**Density of states near the Fermi level, mean nearest-neighbour distance, Fermi velocity and formation energy calculated for crystals of space group R-3m**

A table of 10 crystals of space group R-3m is given below, with the density of states near the Fermi level, mean nearest-neighbour distance, Fermi velocity and formation energy of each. These quantities were computed with r2SCAN, and VASP 6.6.1 was used for the calculations.

<table>
<tr><th>crystal</th><th>DOS within 0.2 eV of the Fermi level (states/eV per atom)</th><th>mean nearest-neighbour distance (Å)</th><th>mean Fermi velocity (×10⁵ m/s)</th><th>formation energy (eV/atom)</th></tr>
<tr><td>NbGaO2</td><td>0.36</td><td>2.128</td><td>5.6</td><td>−1.8515</td></tr>
<tr><td>GaHgSe2</td><td>0.20</td><td>2.736</td><td>11.2</td><td>−0.3251</td></tr>
<tr><td>AuSn</td><td>0.41</td><td>2.847</td><td>14.0</td><td>−0.1133</td></tr>
<tr><td>SrLi2Ga</td><td>0.51</td><td>2.826</td><td>4.4</td><td>−0.2233</td></tr>
<tr><td>CuAg</td><td>0.27</td><td>2.709</td><td>12.9</td><td>0.1423</td></tr>
<tr><td>V2N</td><td>0.75</td><td>1.992</td><td>3.2</td><td>−0.9607</td></tr>
<tr><td>Nb2SiC</td><td>0.60</td><td>2.327</td><td>4.7</td><td>−0.4593</td></tr>
<tr><td>MnPdO2</td><td>0.49</td><td>1.997</td><td>3.1</td><td>−1.4621</td></tr>
<tr><td>NaTaAs2</td><td>0.29</td><td>2.711</td><td>5.7</td><td>−0.5325</td></tr>
<tr><td>VMoC2</td><td>0.55</td><td>2.113</td><td>5.3</td><td>−0.2576</td></tr>
</table>

A higher Fermi velocity mostly goes with a lower density of states near the Fermi level in this table, but not in every case. The trend does not hold everywhere. Compared with MnPdO2, Nb2SiC has a higher Fermi velocity (4.7 ×10⁵ m/s against 3.1 ×10⁵ m/s), but its density of states near the Fermi level is higher (0.60 states/eV per atom against 0.49 states/eV per atom). A second case of this kind is given by AuSn and GaHgSe2. The Fermi velocity is 14.0 ×10⁵ m/s for AuSn and 11.2 ×10⁵ m/s for GaHgSe2, so it is higher for AuSn. The density of states near the Fermi level, however, is 0.41 states/eV per atom for AuSn and 0.20 states/eV per atom for GaHgSe2, which means that it is higher for AuSn. For V2N, the density of states near the Fermi level is highest in the table, at 0.75 states/eV per atom. For GaHgSe2, it is lowest, at 0.20 states/eV per atom.